The minimum direct gap and layer spacing of 8 sheets that contain lead are listed below. They were computed with VASP 6.6.1, using r2SCAN+D3(BJ).

```
crystal	form	minimum direct gap (eV)	layer spacing (Å)
PbF4	2 layers	3.1	3.94
ZrPbBr6	3 layers	3.0	6.31
PbO	3 layers	2.9	5.97
PbI2	turned 180°, I over a deeper I	2.9	7.11
CdPbTe2	2 layers	1.1	8.61
SnPbI6	2 layers	1.1	6.73
HgPbTe2	parallel, Te over Hg	0.7	8.57
HgPbSe2	2 layers	0.3	8.12
```

- Of all crystals in the table, PbF4 has the largest minimum direct gap, at 3.1 eV. The smallest minimum direct gap belongs to HgPbSe2, at 0.3 eV.
- The layer spacing and the minimum direct gap tend to move in opposite directions. Where the layer spacing is larger, the minimum direct gap is mostly smaller.
- CdPbTe2 and HgPbSe2 go against this tendency. The layer spacing of CdPbTe2 is larger, 8.61 Å against 8.12 Å. Yet its minimum direct gap is larger, 1.1 eV against 0.3 eV.